For 9 crystals that contain phosphorus, we calculated the density, mean nearest-neighbour distance and formation energy with PBE as implemented in VASP. The mean atomic mass follows from the formula alone and does not come from the calculations. With PBE, calculated volumes usually exceed measured ones slightly. The densities are correspondingly slightly too low. Whether all of these crystals can be made is not settled by such calculations. Some of them exist only on paper.

```
crystal           density (g/cm³)  mean atomic mass (u)  mean nearest-neighbour distance (Å)  formation energy (eV/atom)
Pd16SbPI2 (I-4)             10.20                   105                               2.5056                       -0.11
VMoP2 (Imm2)                 6.22                    52                               2.4196                       -0.76
Sn4P3 (R-3m)                 5.64                    81                               2.7331                       -0.04
Ga6As4PN (Cm)                5.03                    64                               2.2926                       -0.24
In3AsP2 (I-4m2)              4.85                    80                               2.6029                       -0.23
Ga2B2SbP3 (Fmm2)             4.44                    47                               2.1559                       -0.03
In4B3P7 (Cm)                 4.42                    51                               2.1766                       -0.03
AlIn2AsP2 (Imm2)             4.30                    66                               2.4647                       -0.34
Mg2PCl (P-4m2)               1.69                    29                               2.5625                       -0.63
```

Of all crystals listed, Pd16SbPI2 has the highest density (10.20 g/cm³), while Mg2PCl has the lowest density (1.69 g/cm³). The density mostly increases with the mean atomic mass, so a higher mean atomic mass usually means a higher density. A departure from this pattern appears for In3AsP2 and VMoP2. The mean atomic mass is higher for In3AsP2 (80 u) than for VMoP2 (52 u), yet the density is lower for In3AsP2 (4.85 g/cm³) than for VMoP2 (6.22 g/cm³). In3AsP2 is less dense than VMoP2 despite heavier atoms. Its volume per atom is 27.5 Å³, whereas that of VMoP2 is 13.9 Å³. Density is the ratio of mean atomic mass to volume per atom. The larger volume of In3AsP2 therefore explains its lower density.